Results for crystals of space group P4_32_12 that contain oxygen: densities

The table lists the densities of 6 crystals of space group P4_32_12 that contain oxygen, as calculated with PBEsol in VASP 6.6.1. No calculation is involved in the mean atomic mass, which is fixed by the formula.

| crystal | density (g/cm³) | mean atomic mass (u) |
|---|---|---|
| SO2 | 1.78 | 21.4 |
| CO2 | 3.22 | 14.7 |
| GeO2 | 3.90 | 34.9 |
| Na2Zn2O3 | 4.17 | 32.1 |
| SeO2 | 4.38 | 37.0 |
| TeO2 | 6.13 | 53.2 |

The highest density in the table is found for TeO2 (6.13 g/cm³), the lowest for SO2 (1.78 g/cm³). Crystals with a higher density mostly have a higher mean atomic mass as well.

One exception is given by CO2 and SO2, with values of density of 3.22 g/cm³ and 1.78 g/cm³ and values of mean atomic mass of 14.7 u and 21.4 u. Here the crystal with the higher density, CO2, has the lower mean atomic mass. A volume per atom of 19.9 Å³ is found for SO2, against 7.6 Å³ for CO2. Because density is mean atomic mass over volume per atom, this larger volume makes SO2 the less dense of the two, even with its heavier atoms. The density increases steadily down the group in the series SO2 1.78 g/cm³, SeO2 4.38 g/cm³, TeO2 6.13 g/cm³, in which only one element is varied.